## Calculated density, formation energy and lattice parameter a of crystals of space group Pmm2 that contain selenium

This table covers 8 crystals of space group Pmm2 that contain selenium. Their density, formation energy and lattice parameter a were obtained from calculations with PBE+D3(BJ) in VASP 6.6.1.

```
crystal,density (g/cm³),formation energy (eV/atom),a (Å)
TaReW2Se8,9.6,-0.52,3.3301
HfW3Te2Se6,9.2,-0.52,3.4027
TaW2MoSe8,8.8,-0.64,3.3177
ReMo3Se8,7.8,-0.54,3.2546
KTlSeO,5.1,-0.73,3.6932
AlCuSeO,4.2,-0.74,2.9214
AlAgSeO,4.0,-0.75,2.9056
NaAlSeO,3.1,-1.25,3.0373
```

KTlSeO shows the largest lattice parameter a in the table (3.6932 Å), while AlAgSeO shows the smallest lattice parameter a (2.9056 Å). On the whole, the density increases with the lattice parameter a, though the trend admits exceptions. One departure from the trend concerns KTlSeO and TaReW2Se8. The lattice parameter a is 3.6932 Å for KTlSeO and 3.3301 Å for TaReW2Se8, while the density is 5.1 g/cm³ and 9.6 g/cm³ respectively, so the density of KTlSeO is lower. The mean lattice parameter a is 2.9548 Å for the 3 crystals that contain aluminium and 3.3997 Å for all other crystals in the table.